Results for crystals of space group P4/mmm that contain nitrogen: c-axis phonon-limited resistivity at 300 K and mean nearest-neighbour distance

For 13 crystals of space group P4/mmm that contain nitrogen, c-axis phonon-limited resistivity at 300 K and mean nearest-neighbour distance were calculated with PBEsol using the unnamed plane-wave code. The results are given below.

| crystal | c-axis phonon-limited resistivity at 300 K (μΩ cm) | mean nearest-neighbour distance (Å) |
|---|---|---|
| ScHfN2 | 9.14 | 2.234 |
| Zr4CN3 | 14.72 | 2.282 |
| Hf2CN | 10.47 | 2.277 |
| HfTi3N4 | 23.85 | 2.087 |
| Ti4CN3 | 16.58 | 2.103 |
| ScZrN2 | 9.66 | 2.250 |
| HfTaCN | 15.41 | 2.231 |
| ZrHfN2 | 11.01 | 2.262 |
| ZrTi3N4 | 21.59 | 2.087 |
| ZrTiN2 | 17.69 | 2.197 |
| ZrHfCN | 11.28 | 2.289 |
| Zr3TiN4 | 18.83 | 2.183 |
| Hf3TiN4 | 19.18 | 2.176 |

Crystals with a higher c-axis phonon-limited resistivity at 300 K tend to have a smaller mean nearest-neighbour distance. Zr4CN3 and ScHfN2 do not follow this tendency. Zr4CN3 has the higher c-axis phonon-limited resistivity at 300 K (14.72 μΩ cm against 9.14 μΩ cm), but its mean nearest-neighbour distance is larger (2.282 Å against 2.234 Å).